Computed maximum atomic spin moment and maximum shift of a host atom for point defects in crystals that contain chlorine

Here we look at 7 point defects in crystals that contain chlorine. For each one, the maximum atomic spin moment and maximum shift of a host atom were computed with PBE, using GPAW 26.7.0, and the results are collected in the table.

```
crystal    crystal structure                                      defect  max. spin moment of an atom (μB)  max. shift of a host atom (Å)
ZnGeCl6                    –         Zn vacancy, sheet, cell of 31 atoms                              0.11                          0.080
BaCl2               fluorite           Cl interstitial, cell of 25 atoms                              0.22                          0.093
CsRbZrCl6              F-43m           Li interstitial, cell of 37 atoms                              0.20                          0.107
Rb3Mn2Cl7             I4/mmm  Cl vacancy (site 2 of 3), cell of 23 atoms                              4.22                          0.335
Li5CuCl6                P3m1  Cl vacancy (site 4 of 6), cell of 35 atoms                              0.10                          0.628
Li2BrCl               P4/mmm           Li interstitial, cell of 33 atoms                              0.06                          0.803
Cs3RbCl4                Cmmm           Cl interstitial, cell of 33 atoms                              0.23                          1.968
```

Start by finding the ends of the range. The Cl vacancy in Rb3Mn2Cl7 has the largest maximum atomic spin moment in the table, 4.22 μB, and the Li interstitial in Li2BrCl has the smallest maximum atomic spin moment, 0.06 μB. Knowing the maximum atomic spin moment of a crystal in this table tells you little about its maximum shift of a host atom. A mean maximum atomic spin moment of 1.55 μB for the 3 crystals that contain rubidium stands against 0.12 μB for all the others.